# Formation energy and net spin moment per atom across crystals that contain zinc

I ran 9 crystals that contain zinc through VASP at the PBE+U level. The table gives their formation energy and net spin moment per atom.

```
crystal              formation energy (eV/atom)  net moment per atom (μB)
MnZnCr4O8 (I-4m2)                         -2.30                     0.000
RbMnZnF6 (Imma)                           -2.83                     0.000
CsGdZnSe3 (Cmcm)                          -1.65                     0.000
ZnCrAlO4 (Imma)                           -2.64                     0.000
Li3V3ZnO8 (C2/m)                          -2.30                     0.133
K3Zn2CoF9 (C2/m)                          -2.78                     0.200
NaVZnF6 (P4_2nm)                          -2.99                     0.222
Y2MnZn2O7 (P-42_1m)                       -2.56                     0.250
Zn2FeBiO6 (Cmc2_1)                        -1.46                     0.479
```

The highest formation energy in the table belongs to Zn2FeBiO6 (-1.46 eV/atom). The lowest belongs to NaVZnF6 (-2.99 eV/atom). Sorting by formation energy doesn't put the net spin moments per atom in any clear order. The mean formation energy is -2.87 eV/atom for the 3 crystals that contain fluorine. For all others it is -2.15 eV/atom.

These calculations do not show whether all of these crystals can be made. Some exist only on paper.